### Calculated maximum zone-centre phonon frequency without LO shift, mean nearest-neighbour distance and density for crystals that contain aluminium

The values in the table are computed ones: the maximum zone-centre phonon frequency without LO shift, mean nearest-neighbour distance and density of 17 crystals that contain aluminium, from PET-OMAD-S runs in UPET 0.3.1. The mean atomic mass is not a calculated property here. It is taken straight from the composition given by the formula.

<table>
<tr><th>crystal</th><th>structure</th><th>mean atomic mass (u)</th><th>max. phonon at Γ, no LO shift (cm⁻¹)</th><th>mean nearest-neighbour distance (Å)</th><th>density (g/cm³)</th></tr>
<tr><td>Sr2AlCdHg4</td><td>R-3m</td><td>139.62</td><td>136</td><td>3.13</td><td>9.5</td></tr>
<tr><td>TaAlO4</td><td>Cmmm</td><td>45.32</td><td>831</td><td>1.94</td><td>7.3</td></tr>
<tr><td>Y2AlGaN4</td><td>P2/m</td><td>41.32</td><td>605</td><td>2.20</td><td>6.0</td></tr>
<tr><td>AlGaBiAs</td><td>P3m1</td><td>95.15</td><td>337</td><td>2.56</td><td>5.8</td></tr>
<tr><td>Al2Mo</td><td>CdI2 type</td><td>49.97</td><td>433</td><td>2.60</td><td>5.6</td></tr>
<tr><td>AlIn2As2N</td><td>Cm</td><td>70.08</td><td>668</td><td>2.18</td><td>5.5</td></tr>
<tr><td>Nb3Al5</td><td>Pmmm</td><td>51.70</td><td>358</td><td>2.73</td><td>5.3</td></tr>
<tr><td>InAlSb2</td><td>P3m1</td><td>96.33</td><td>296</td><td>2.71</td><td>5.0</td></tr>
<tr><td>LiAl2Ag2</td><td>P4/nmm</td><td>55.33</td><td>323</td><td>2.65</td><td>5.0</td></tr>
<tr><td>Al2Cu2Se3S</td><td>C2</td><td>56.25</td><td>402</td><td>2.32</td><td>4.6</td></tr>
<tr><td>Al3GaSb2As2</td><td>Fmm2</td><td>68.00</td><td>341</td><td>2.53</td><td>4.4</td></tr>
<tr><td>AlIn4P5</td><td>R3m</td><td>64.11</td><td>427</td><td>2.49</td><td>4.4</td></tr>
<tr><td>Al2SbAs</td><td>R3m</td><td>62.66</td><td>350</td><td>2.52</td><td>4.0</td></tr>
<tr><td>Al5Sb4P</td><td>R3m</td><td>65.29</td><td>412</td><td>2.57</td><td>4.0</td></tr>
<tr><td>AlGa2InP4</td><td>I-42m</td><td>50.64</td><td>435</td><td>2.38</td><td>3.9</td></tr>
<tr><td>Al2O3</td><td>C2/m</td><td>20.39</td><td>811</td><td>1.79</td><td>3.6</td></tr>
<tr><td>TiAl3</td><td>I4/mmm</td><td>32.20</td><td>334</td><td>2.70</td><td>3.4</td></tr>
</table>

The mean nearest-neighbour distance spans the range from 1.79 Å for Al2O3 to 3.13 Å for Sr2AlCdHg4. There is a tendency in the table: a higher maximum zone-centre phonon frequency without LO shift mostly comes with a smaller mean nearest-neighbour distance. The tendency does not hold for Al2Mo and Al2SbAs. The maximum zone-centre phonon frequency without LO shift of Al2Mo is higher, 433 cm⁻¹ compared with 350 cm⁻¹, but its mean nearest-neighbour distance, 2.60 Å, is larger than that of Al2SbAs, 2.52 Å.